Using SIESTA 5.4.2 with PBEsol, I obtained net spin moments per atom for 10 crystals that contain oxygen. These are listed in the table. All structures used here had first been relaxed with r2SCAN. The mean atomic mass is given by the formula and was not part of the calculations.

```
crystal	structure	mean atomic mass (u)	net moment per atom (μB)
CdCo4O5	I-4m2	42.8	1.2
CaFeClO2	C2/m	32.7	0.9
SrLuFe2O5	P4/mmm	50.5	0.8
Sr2NbFeO6	P4/mmm	42.0	0.4
Sr2CaRu3O9	P4/mmm	44.2	0.3
NbVO4	P-42_1m	34.6	0.3
VO2	P4_2/mnm	27.6	0.3
HfVO4	P-42_1m	48.9	0.2
Sr2TaRuO6	P4/mmm	55.3	0.1
LuTiSi2O7	C2/c	35.5	0.1
```

The mean atomic mass and the net spin moment per atom do not appear to be related in any clear way here. Averaged over the 3 crystals that contain iron, the net spin moment per atom is 0.7 μB, against 0.4 μB for the remaining ones. With mean atomic masses of 42.8 u and 42.0 u, CdCo4O5 and Sr2NbFeO6 are nearly alike in this respect, but not in net spin moment per atom, which is 1.2 μB and 0.4 μB.